### Calculated band gaps of crystals that contain magnesium

Below are 9 crystals that contain magnesium with their band gaps, calculated with PBE using FLEUR MaX-R8.1. The geometries used here had been relaxed with LDA first. The mean atomic mass comes straight from the formula, not from the calculations.

| crystal | structure | mean atomic mass (u) | band gap (eV) |
|---|---|---|---|
| MgO2 | Pa-3 | 18.77 | 4.19 |
| MgBe2P2 | P-3m1 | 20.86 | 0.62 |
| Mg3ZnO4 | Pm-3m | 25.29 | 2.53 |
| Mg3ZnO4 | P4/mmm | 25.29 | 2.87 |
| MgGeO3 | R-3 | 28.99 | 4.30 |
| Mg2Zn3O5 | Cm | 32.47 | 1.70 |
| Mg2Cu3Ag | R-3m | 57.85 | 0.00 |
| LuMg3 | Cu3Au type | 61.97 | 0.00 |
| Mg2AgAu | Heusler | 88.36 | 0.00 |

- On the whole, the band gap drops as the mean atomic mass rises, though not in every case.
- MgGeO3 and MgBe2P2 go against this. MgGeO3 has the higher mean atomic mass (28.99 u against 20.86 u), yet its band gap is larger (4.30 eV against 0.62 eV).
- In the table, 5 crystals contain oxygen. Their mean band gap is 3.12 eV, compared with 0.15 eV for the rest.